Calculated values of the mean nearest-neighbour distance, density and formation energy are reported for 14 crystals that contain gallium. VASP was used throughout, with PBE+D3(BJ) as the method. The mean atomic mass is included for reference and is derived from the chemical formula rather than from the calculations.

```
crystal      structure  mean nearest-neighbour distance (Å)  density (g/cm³)  formation energy (eV/atom)  mean atomic mass (u)
GaIn5Bi5As        Pmm2                                 3.02            8.740                        0.01                146.97
GaTlTe2          P-6m2                                 2.74            6.646                       -0.13                132.33
GaTlSe2          P-6m2                                 2.60            6.495                       -0.31                108.01
GaIn5Te2Se4         Cm                                 2.66            5.544                       -0.39                101.24
AlGa3Sb4          P3m1                                 2.65            5.199                       -0.08                 90.40
GaSbSe3           Pnma                                 2.47            5.354                       -0.36                 85.68
GaTeCl            Pnnm                                 2.36            4.525                       -0.74                 77.59
GaPI             P-3m1                                 2.64            5.220                       -0.01                 75.87
GaAuCl4           Cmmm                                 2.43            4.735                       -0.67                 68.08
NbGaSe2S2           Pm                                 2.43            4.931                       -0.66                 64.12
Ga2SeS            P3m1                                 2.41            4.547                       -0.63                 62.62
GaCuPCl           Pmm2                                 2.35            4.044                       -0.17                 49.92
GaCuO2          Pna2_1                                 1.90            5.743                       -1.18                 41.32
GaB5P3N3          Amm2                                 1.62            2.753                       -0.05                 21.56
```

A higher density is generally accompanied by a higher mean atomic mass, although the trend is not strict. A deviation is observed for GaCuO2 compared with GaTeCl. Its density is higher (5.743 g/cm³ against 4.525 g/cm³), but its mean atomic mass (41.32 u) is lower than that of GaTeCl (77.59 u). Although the atoms of GaTeCl are heavier, GaTeCl is less dense than GaCuO2. This is explained by the larger volume per atom of GaTeCl, 28.47 Å³ against 11.95 Å³, since the density is given by the mean atomic mass divided by the volume per atom. A mean density of 4.006 g/cm³ is obtained for the 3 crystals that contain phosphorus, and one of 5.678 g/cm³ for the remaining crystals.